I used VASP with PBE to calculate the formation energy and volume per atom of the 9 crystals that contain indium in this table.

| crystal | structure | formation energy (eV/atom) | volume per atom (Å³) |
|---|---|---|---|
| ScIn2Cu3O6 | C2/m | −1.5417 | 13.912 |
| AlGa2InSe6 | Cm | −0.5629 | 26.039 |
| Al3InAs2P2 | Pmm2 | −0.4581 | 23.464 |
| GaInAg2Te4 | Ama2 | −0.2415 | 33.650 |
| Ga4InSb2As3 | Imm2 | −0.2170 | 27.366 |
| AlIn5N6 | R3 | −0.1291 | 15.019 |
| Al2InBAs4 | P3m1 | −0.0874 | 22.543 |
| InNiCu2 | F-43m | −0.0056 | 13.932 |
| Al2In | CdI2 type | 0.1572 | 20.367 |

Set side by side, the formation energies and volumes per atom of these crystals show no clear pattern. Of all entries, Al2In comes out with the highest formation energy (0.1572 eV/atom). The lowest formation energy is that of ScIn2Cu3O6, at −1.5417 eV/atom.